# Results for point defects in crystals that contain indium: defect formation energy and maximum shift of a host atom

Below you will find defect formation energy and maximum shift of a host atom of 12 point defects in crystals that contain indium. The numbers come from PET-MAD-S 1.6 calculations run in UPET 0.3.1.

```
crystal      crystal structure                                                       defect  defect formation energy (eV)  max. shift of a host atom (Å)
AlGa2InSb4                 R3m            Al-on-Ga antisite (site 1 of 2), cell of 32 atoms                           0.0                          0.006
Ga2In2SbAs3                R3m  Ga-on-As antisite (next to 3 Ga and 1 In), cell of 32 atoms                           1.6                          0.086
YInN2                   P4/mmm           N vacancy (next to 2 In and 4 Y), cell of 31 atoms                           2.2                          0.131
ScInN2                I4_1/amd                                  N vacancy, cell of 31 atoms                           2.1                          0.141
Ga5InAs6                  P31m            In-on-Ga antisite (site 2 of 2), cell of 36 atoms                           0.3                          0.142
GaInSbAs                   R3m                                 Ga vacancy, cell of 27 atoms                           2.4                          0.430
AlGa2InO6                   Cm            In-on-Ga antisite (site 2 of 2), cell of 30 atoms                           0.9                          0.481
In4Te3                    R-3m                   Te vacancy (site 2 of 2), cell of 27 atoms                           1.7                          0.569
Ga5InSb4As2                 Cm                   Sb vacancy (site 3 of 4), cell of 23 atoms                           2.5                          0.814
AlGa3In2N6                  Cm                            Al interstitial, cell of 37 atoms                           4.9                          1.046
Sc6InCd                  P-6m2                            Cd interstitial, cell of 25 atoms                           2.2                          1.681
Ga2InAs3                  P3m1                            In interstitial, cell of 25 atoms                           2.6                          2.384
```

The highest defect formation energy in the table belongs to the Al interstitial in AlGa3In2N6, at 4.9 eV, and the lowest to the Al-on-Ga antisite in AlGa2InSb4, at 0.0 eV. Sorting by defect formation energy mostly sorts by maximum shift of a host atom as well: crystals with a higher defect formation energy generally show a larger maximum shift of a host atom. The N vacancy in YInN2 goes against this: its defect formation energy is higher than that of the In-on-Ga antisite in AlGa2InO6 (2.2 eV against 0.9 eV), yet its maximum shift of a host atom is smaller (0.131 Å against 0.481 Å). For defect formation energy, the mean is 3.1 eV across the 3 crystals that contain nitrogen and 1.6 eV across the others. For the record, the defects carry no charge, and the energies assume atoms are exchanged with the pure elements.